# Density, volume per atom and formation energy of crystals that contain copper

The following table holds calculated density, volume per atom and formation energy for 15 crystals that contain copper. UPET was used with PET-OMat-S for all of them. Calculations of this kind do not show whether all of these crystals can be made. Some of them exist only on paper.

```
crystal             density (g/cm³)  volume per atom (Å³)  formation energy (eV/atom)
NbAlCuRh (P4mm)                 8.2                14.465                       -0.44
Mg3Cu3SeS5 (P3m1)               3.3                20.927                       -0.72
In3Cu3Bi2N2 (P4mm)              8.2                19.788                        0.42
ZrCu (WC type)                  7.2                17.971                        0.14
Cu3Pt (Cu3Au type)             12.5                12.838                       -0.15
AlCoCuIr (F-43m)               11.2                12.651                       -0.27
GaCuHg2Se3S (Cm)                6.5                25.482                       -0.32
CuAu3 (Cu3Au type)             16.5                16.476                       -0.03
Ni2Cu5 (C2/m)                   9.0                11.425                        0.01
Cu6PtRh (P-6m2)                11.1                12.690                       -0.04
AlCo4CuSe8 (F-43m)              6.1                18.592                       -0.38
ZnCuS4 (P2_1/c)                 4.1                17.168                       -0.23
LaCu2Sn2 (P4/nmm)               7.7                21.744                       -0.48
AlGaCu2Te4 (Pc)                 5.4                28.088                       -0.31
Co6NiCu (Pm)                    9.0                10.967                        0.06
```

Crystals with a larger volume per atom mostly have a lower density. Not every pair follows the trend. For LaCu2Sn2, the volume per atom is 21.744 Å³ and the density is 7.7 g/cm³. For ZnCuS4, they are 17.168 Å³ and 4.1 g/cm³. So LaCu2Sn2 has the larger volume per atom but the higher density. Compare LaCu2Sn2 with ZnCuS4. LaCu2Sn2 has more volume per atom. But its mean atomic mass is 100.68 u, while that of ZnCuS4 is 42.86 u. Because density is mass over volume, the heavier atoms make LaCu2Sn2 the denser crystal. CuAu3 and Ni2Cu5 are another exception. CuAu3 has the larger volume per atom, with 16.476 Å³ against 11.425 Å³. Yet its density of 16.5 g/cm³ is higher than that of Ni2Cu5, which is 9.0 g/cm³. CuAu3 has the larger volume per atom. Still, it is the denser of the two. Its atoms are heavier on average, 163.61 u against 62.16 u for Ni2Cu5. Density is mean atomic mass over volume per atom, so this explains the result. Split the table into two groups. The 3 crystals that contain sulfur have a mean density of 4.6 g/cm³. The rest have a mean of 9.3 g/cm³. No crystal in the table has a density above that of CuAu3, which is 16.5 g/cm³. No crystal has one below that of Mg3Cu3SeS5, which is 3.3 g/cm³.